Computed longitudinal speed of sound, mean nearest-neighbour distance and lattice parameter c across crystals with the wurtzite structure

Below are 8 crystals with the wurtzite structure with their longitudinal speed of sound, mean nearest-neighbour distance and lattice parameter c. All values were calculated in VASP at the rev-vdW-DF2 level.

| crystal | longitudinal speed of sound (km/s) | mean nearest-neighbour distance (Å) | c (Å) |
|---|---|---|---|
| CdTe | 3.093 | 2.8427 | 7.62 |
| CdSe | 3.473 | 2.6639 | 7.12 |
| CdO | 4.298 | 2.2098 | 5.76 |
| AlSb | 4.612 | 2.6837 | 7.21 |
| InN | 5.375 | 2.1726 | 5.76 |
| ZnO | 5.852 | 1.9886 | 5.27 |
| BP | 11.340 | 1.9601 | 5.30 |
| SiC | 12.062 | 1.8900 | 5.07 |

Where the longitudinal speed of sound is higher, the mean nearest-neighbour distance tends to be smaller. AlSb goes against this: its longitudinal speed of sound is higher than that of CdSe (4.612 km/s against 3.473 km/s), yet its mean nearest-neighbour distance of 2.6837 Å is larger than the 2.6639 Å of CdSe. Range of longitudinal speed of sound: from 3.093 km/s for CdTe up to 12.062 km/s for SiC. Mean longitudinal speed of sound: 3.621 km/s for the 3 crystals that contain cadmium, 7.848 km/s for the rest.